### Films that contain selenium: minimum direct gap and electron affinity

For 9 films that contain selenium we ran LAK calculations in VASP. The table shows the resulting minimum direct gap and electron affinity. We did not relax the structures with the same method. They had already been relaxed with PBE.

```
crystal	crystal structure	film	minimum direct gap (eV)	electron affinity (eV)
InAgSe2(110)	I-42d	6.6 Å	1.77	4.2
Ge3TeSeS(010)	Cm	4.0 Å	1.37	3.9
MgSe(110)	rock salt	11.7 Å	1.86	3.5
Pb3TeSe2(100)	Immm	4.5 Å	1.45	3.4
Mg4CdSe5(11-20)	R3m	4.3 Å	3.29	3.3
Pb2SeS(11-20)	R-3m	8.6 Å	1.76	3.2
Bi2SeO2(101)	I4/mmm	11.2 Å	2.10	2.8
SrSnSe2(11-20)	R-3m	8.8 Å	1.92	2.3
BaSeO4(100)	Pnma	13.7 Å	4.27	1.9
```

The electron affinity ranges from 1.9 eV for BaSeO4(100) up to 4.2 eV for InAgSe2(110). Crystals with a larger minimum direct gap tend to have a smaller electron affinity, though not in every case. The tendency does not hold for InAgSe2(110) and Pb3TeSe2(100). The minimum direct gap of InAgSe2(110) is 1.77 eV and that of Pb3TeSe2(100) is 1.45 eV, but the electron affinity of InAgSe2(110) (4.2 eV) is larger than that of Pb3TeSe2(100) (3.4 eV).